For 11 films with (010) faces I calculated the work function and density of states near the Fermi level with PBE, using SIESTA 5.4.2, and the following table sets out the results. I should add that the structures themselves were relaxed earlier with PBEsol, not with the method used for these values.

```
crystal         crystal structure    film  work function (eV)  DOS within 0.2 eV of the Fermi level (states/eV per atom)
NiPtRu2(010)                   Cm   5.3 Å                 4.6                                                      1.532
TiAl(010)                    C2/m   7.3 Å                 3.1                                                      0.918
Ni3Te2(010)                P2_1/m   3.7 Å                 4.5                                                      0.861
ScVSi2Ge2(010)               Amm2   7.3 Å                 4.2                                                      0.771
Ca2ZnAg(010)                 Amm2   8.1 Å                 2.1                                                      0.694
WMoSi4(010)                P2_1/m   4.5 Å                 4.3                                                      0.630
TiTaAl4(010)                 Amm2   5.8 Å                 4.0                                                      0.621
Ba3Al2Si2(010)               Immm   5.0 Å                 0.2                                                      0.565
LaPt2SiGe(010)               Pmm2  15.1 Å                 3.8                                                      0.504
CoB4(010)                    Pnnm  10.6 Å                 5.5                                                      0.395
CoNiSiGe(010)              Pmc2_1  11.6 Å                 4.0                                                      0.377
```

I can make out no clear relation between work function and density of states near the Fermi level in this table. The density of states near the Fermi level ranges from 0.377 states/eV per atom for CoNiSiGe(010) up to 1.532 states/eV per atom for NiPtRu2(010).